Entries: 8 crystals of four elements. Columns: band gap and effective electron mass, as calculated with PBE+U in Quantum ESPRESSO. Relaxation was done separately, with r2SCAN, ahead of these calculations. Only the mean atomic mass is not computed here. It is derived from the formula.

```json
[
  {"crystal": "Ba2TiSnO6", "structure": "Fm-3m", "band gap (eV)": 2.752, "mean atomic mass (u)": 54, "electron mass (mₑ)": 0.5},
  {"crystal": "Ba2HfTiO6", "structure": "Fm-3m", "band gap (eV)": 2.634, "mean atomic mass (u)": 60, "electron mass (mₑ)": 0.7},
  {"crystal": "Ba2ZrTiO6", "structure": "Fm-3m", "band gap (eV)": 2.537, "mean atomic mass (u)": 51, "electron mass (mₑ)": 0.6},
  {"crystal": "SrSc2TiO6", "structure": "R32", "band gap (eV)": 2.308, "mean atomic mass (u)": 32, "electron mass (mₑ)": 1.1},
  {"crystal": "BaSrCu4O4", "structure": "I-4m2", "band gap (eV)": 2.252, "mean atomic mass (u)": 54, "electron mass (mₑ)": 0.6},
  {"crystal": "BaSc2TiO6", "structure": "R32", "band gap (eV)": 2.175, "mean atomic mass (u)": 37, "electron mass (mₑ)": 1.1},
  {"crystal": "Sc2TiPbO6", "structure": "R32", "band gap (eV)": 1.600, "mean atomic mass (u)": 44, "electron mass (mₑ)": 1.8},
  {"crystal": "Ba2TiPbO6", "structure": "Fm-3m", "band gap (eV)": 1.391, "mean atomic mass (u)": 63, "electron mass (mₑ)": 0.4}
]
```

The band gap ranges from 1.391 eV for Ba2TiPbO6 to 2.752 eV for Ba2TiSnO6. This table shows no consistent relation between the band gap and the effective electron mass.